Calculated values of the band gaps are presented for 9 crystals of four elements. The calculations were carried out with GPAW at the HSE06@PBE level. Structural relaxation was carried out beforehand at the PBE level. The mean atomic mass requires no calculation, as it is fixed by the chemical formula.

```
crystal,structure,mean atomic mass (u),band gap (eV)
Rb2CaMgF6,Fm-3m,35,8.9
BaSrCl2F2,R-3m,56,6.0
Mg4SiSnO8,P2/m,27,5.1
CaAl4PbS8,P422,44,4.1
YAlGaN3,P2_1,38,3.8
Cs2BaPbCl6,P4/mmm,82,3.6
KBiP2Se6,P2_1,78,2.6
CsRbSb4S8,P1,69,2.2
Cs4LiAgBi2,Amm2,133,1.1
```

On the whole, the data show an inverse tendency, with a lower mean atomic mass mostly found alongside a larger band gap. One exception is BaSrCl2F2 relative to YAlGaN3. The band gap is 6.0 eV for BaSrCl2F2 and 3.8 eV for YAlGaN3, but the mean atomic mass of BaSrCl2F2, 56 u, is higher than the 38 u of YAlGaN3. A second counter-example is provided by Cs2BaPbCl6 and CsRbSb4S8, where Cs2BaPbCl6 has the larger band gap (3.6 eV and 2.2 eV, respectively) but its mean atomic mass is higher (82 u and 69 u, respectively). The mean band gap is 2.3 eV for the 3 crystals that contain caesium and 5.1 eV for all others.